The table below lists change in volume per atom and maximum gap near the Fermi level for 13 point defects in crystals that contain vanadium. All values were calculated with r2SCAN in VASP.

```
crystal	crystal structure	defect	change in volume (%)	max. gap near the Fermi level (eV)
TaVO5	Pmm2	5% N	0.2	0.252
TiVO3	R3c	Mn-doped, cell of 40 atoms	0.5	0.436
VCoSi	half-Heusler	12.5% Pd	2.6	0.667
VCu3Se4	P-43m	6.25% As	0.0	0.821
Mg2V2O7	P-1	7.14% As	9.4	0.878
Mg2VBr6	P-31m	5.56% Se	-0.7	1.147
VTl3Se4	I-43m	Cl-doped, cell of 32 atoms	0.3	1.256
BiVO4	I4_1/a	Sn-doped, cell of 24 atoms	-2.6	1.323
VCrO4	Cmcm	25% Hf	1.9	1.387
KVH3	cubic perovskite	Mo-doped, cell of 40 atoms	0.2	1.805
GdVO4	I4_1/amd	25% W	2.0	3.127
YVO4	I4_1/amd	Nb-doped, cell of 36 atoms	1.6	3.414
Sr3V2O8	R-3m	Mo-doped, cell of 26 atoms	2.1	3.862
```

Here the maximum gap near the Fermi level and the change in volume per atom appear largely unrelated. The maximum gap near the Fermi level is largest for Mo-doped Sr3V2O8 (3.862 eV) and smallest for TaVO5 with 5% N (0.252 eV).